**Table of mean nearest-neighbour distance and surface energy for films that contain zinc**

This step of the workflow collects the mean nearest-neighbour distance and surface energy of 12 films that contain zinc, each calculated with MACE-MPA-0 using MACE.

```
crystal,crystal structure,film,mean nearest-neighbour distance (Å),surface energy (J/m²)
MgZn3O4(010),Amm2,11.7 Å,1.94,2.272
Mn2ZnAl(110),P4/mmm,7.7 Å,2.59,1.686
ZnCu(110),CsCl type,8.2 Å,2.57,1.016
LaZn2InAs(100),P4/nmm,9.4 Å,2.75,0.468
ZnCdO2(110),P4/mmm,4.6 Å,2.18,0.413
ZnAs(010),Pbca,3.7 Å,2.50,0.389
ZnS(11-20),wurtzite,7.7 Å,2.30,0.389
MgZn2Se3(010),Imm2,6.1 Å,2.45,0.316
Zn4CdTeS4(010),R3m,6.0 Å,2.37,0.291
Zn2TeS(11-20),R3m,6.1 Å,2.40,0.231
ZnNiS4(010),P2_1/c,11.4 Å,2.19,0.230
MgZnTe2(100),Pmn2_1,8.9 Å,2.68,0.204
```

Of the crystals in the table, MgZn3O4(010) has the highest surface energy, at 2.272 J/m², and MgZnTe2(100) has the lowest, at 0.204 J/m². For these crystals, the mean nearest-neighbour distance does not follow the surface energy in any clear way.